**A table of formation energy and transverse speed of sound for crystals that contain calcium**

To get a feel for how such data can be read, we start from a table of 18 crystals that contain calcium. Their formation energy and transverse speed of sound were calculated with SevenNet-l3i5 in SevenNet 0.13.0.

| crystal | structure | formation energy (eV/atom) | transverse speed of sound (km/s) |
|---|---|---|---|
| Ca2Ti2O5 | P4/mmm | −2.8892 | 4.021 |
| SrCaHf2O6 | Amm2 | −3.3611 | 3.491 |
| Ca6SiSnO2 | Fm-3m | −1.5458 | 3.341 |
| CaHf2SnO6 | P4/mmm | −2.8398 | 3.340 |
| Ca2LaRuO6 | R-3 | −2.3678 | 3.299 |
| CaHf2PbO6 | P4/mmm | −2.8981 | 3.175 |
| CaHf4Zn2SnO12 | Immm | −2.7516 | 3.112 |
| Ca2Ir2SO5 | Cm | −1.4362 | 2.642 |
| CaMnTe2 | C2/m | −0.8192 | 1.873 |
| Ca3In2 | P4/mbm | −0.4041 | 1.833 |
| SrCaSn2Se6 | Fm-3m | −0.6081 | 1.817 |
| Na3CaLuSe4 | P-43m | −1.2502 | 1.764 |
| BaCa5 | C2/m | 0.0106 | 1.764 |
| Sr5Ca3 | I4/mmm | 0.0143 | 1.592 |
| CaLiAlAu | F-43m | −0.4356 | 1.487 |
| CaSn3 | Cu3Au type | −0.3733 | 1.141 |
| CaSnPb2 | P4/mmm | −0.3310 | 0.969 |
| CaPb3 | Cu3Au type | −0.3223 | 0.898 |

If we sort the table by formation energy, Sr5Ca3 comes out on top with 0.0143 eV/atom, and SrCaHf2O6 sits at the bottom with −3.3611 eV/atom. As a rule of thumb for this table, a higher transverse speed of sound mostly comes with a lower formation energy, even if not every pair of crystals follows it. The comparison of Ca6SiSnO2 with CaHf2PbO6 goes against the trend. Although Ca6SiSnO2 has the higher transverse speed of sound of the two, 3.341 km/s rather than 3.175 km/s, its formation energy is higher: −1.5458 eV/atom against −2.8981 eV/atom.